The table lists the refractive index and band gap of 7 crystals of space group Amm2 that contain oxygen. All values were calculated with PBE in Quantum ESPRESSO. The crystal structures had been relaxed with PBEsol before these calculations.

<table>
<tr><th>crystal</th><th>long-wavelength refractive index</th><th>band gap (eV)</th></tr>
<tr><td>PbTiO3</td><td>2.713</td><td>1.928</td></tr>
<tr><td>SrTiO3</td><td>2.470</td><td>1.960</td></tr>
<tr><td>KNbO3</td><td>2.344</td><td>1.995</td></tr>
<tr><td>BaSrTi2O6</td><td>2.461</td><td>2.049</td></tr>
<tr><td>BaTiO3</td><td>2.436</td><td>2.187</td></tr>
<tr><td>RbNbO3</td><td>2.302</td><td>2.219</td></tr>
<tr><td>CaTiO3</td><td>2.376</td><td>2.305</td></tr>
</table>

A larger band gap tended to go with a lower refractive index in this table. Not every pair followed it. BaTiO3 had a larger band gap than KNbO3 (2.187 eV against 1.995 eV), but a refractive index of 2.436, which was higher than the 2.344 of KNbO3. Along CaTiO3 2.305 eV, SrTiO3 1.960 eV, BaTiO3 2.187 eV, one element moved down its group while the others stayed the same, and the band gap did not move steadily either way.